The table lists the bulk moduli of 12 crystals with the cubic perovskite structure, calculated with LDA in the unnamed code. We take the mean atomic mass from the formula, not from the calculations.

```
crystal  bulk modulus (GPa)  mean atomic mass (u)
SrVO3                   218                    37
PbTiO3                  206                    61
RbZnF3                   95                    42
BaLiF3                   93                    40
RbMnF3                   83                    39
TlCdF3                   80                    75
CsCdF3                   76                    60
KCdF3                    74                    42
CsCaF3                   65                    46
CsCdCl3                  43                    70
CsPbBr3                  25                   116
CsSnI3                   21                   126
```

In general, the bulk modulus falls as the mean atomic mass rises, although not in every case. PbTiO3 departs from this tendency: its mean atomic mass is higher than that of KCdF3 (61 u against 42 u), yet its bulk modulus is higher (206 GPa against 74 GPa). The mean atomic mass hardly separates PbTiO3 (61 u) from CsCdF3 (60 u), while the bulk modulus does: 206 GPa against 76 GPa. CsSnI3 marks the lower end of the bulk modulus values with 21 GPa, and SrVO3 the upper end with 218 GPa. Among the 5 crystals that contain caesium, the mean bulk modulus is 46 GPa, against 121 GPa for all other entries.